For 9 crystals of space group P4/mbm, the table reports the maximum zone-centre phonon frequency without LO shift and volume per atom. These are calculated values: SevenNet was used with SevenNet-0 throughout.

```
crystal   max. phonon at Γ, no LO shift (cm⁻¹)  volume per atom (Å³)
OsRe2B2                                  578.7                 11.25
MoTeO6                                   864.5                 13.45
SrRuO3                                   520.6                 12.56
CoRe2B2                                  589.1                 10.19
Ti2MoGe2                                 268.6                 15.88
Ga2Ni2Sn                                 230.7                 15.00
Mg2Ni2Sn                                 263.2                 16.57
Ti2WSi2                                  436.1                 15.01
Ti2TaSi2                                 412.8                 15.37
```

In most cases, a crystal whose volume per atom is larger has a maximum zone-centre phonon frequency without LO shift that is lower, although there are exceptions. Compare MoTeO6 with OsRe2B2. Although MoTeO6 has the larger volume per atom (13.45 Å³, against 11.25 Å³ for OsRe2B2), its maximum zone-centre phonon frequency without LO shift of 864.5 cm⁻¹ is higher than the 578.7 cm⁻¹ of OsRe2B2. Likewise, Ti2MoGe2 has a larger volume per atom than Ga2Ni2Sn (15.88 Å³ and 15.00 Å³), yet the maximum zone-centre phonon frequency without LO shift of Ti2MoGe2 (268.6 cm⁻¹) is higher than the maximum zone-centre phonon frequency without LO shift of Ga2Ni2Sn (230.7 cm⁻¹). If the table is split into the 3 crystals that contain titanium and the rest, the mean volume per atom is 15.42 Å³ for the first group and 13.17 Å³ for the second.